The table covers 16 crystals that contain calcium. Each row gives the maximum zone-centre phonon frequency without LO shift and formation energy as calculated with PBEsol in CP2K.

| crystal | structure | max. phonon at Γ, no LO shift (cm⁻¹) | formation energy (eV/atom) |
|---|---|---|---|
| Ca2AsH3O6 | P-62m | 3665 | -1.635 |
| CaLiH3 | cubic perovskite | 1257 | -0.545 |
| CaYGeH | P-6m2 | 1192 | -0.509 |
| Ca2TaGaO6 | I4/m | 846 | -2.888 |
| CaTaNO2 | P4/mmm | 675 | -2.491 |
| Ca3InO | Pm-3m | 297 | -1.460 |
| Ca6AsPCl6 | P4/mmm | 295 | -2.056 |
| CaGeS2 | R-3m | 259 | -1.208 |
| CaSnS2 | R-3m | 245 | -1.290 |
| CaAuP | half-Heusler | 238 | -0.654 |
| CaRu4Sb12 | Im-3 | 227 | -0.198 |
| CaGa2 | cubic Laves | 221 | -0.466 |
| CaAuSb | half-Heusler | 198 | -0.816 |
| Ca3Ga | Fm-3m | 191 | -0.110 |
| CaIn3 | Cu3Au type | 185 | -0.357 |
| CaCu4Sb12 | Im-3 | 182 | -0.014 |

The maximum zone-centre phonon frequency without LO shift and the formation energy tend to move in opposite directions in this table. The trend breaks for CaLiH3 and Ca6AsPCl6. Although CaLiH3 has the higher maximum zone-centre phonon frequency without LO shift of the two (1257 cm⁻¹ and 295 cm⁻¹), its formation energy is higher, at -0.545 eV/atom against -2.056 eV/atom. The extremes of the formation energy are CaCu4Sb12 at -0.014 eV/atom and Ca2TaGaO6 at -2.888 eV/atom. The 4 crystals that contain oxygen have a mean formation energy of -2.119 eV/atom, against -0.685 eV/atom for the rest.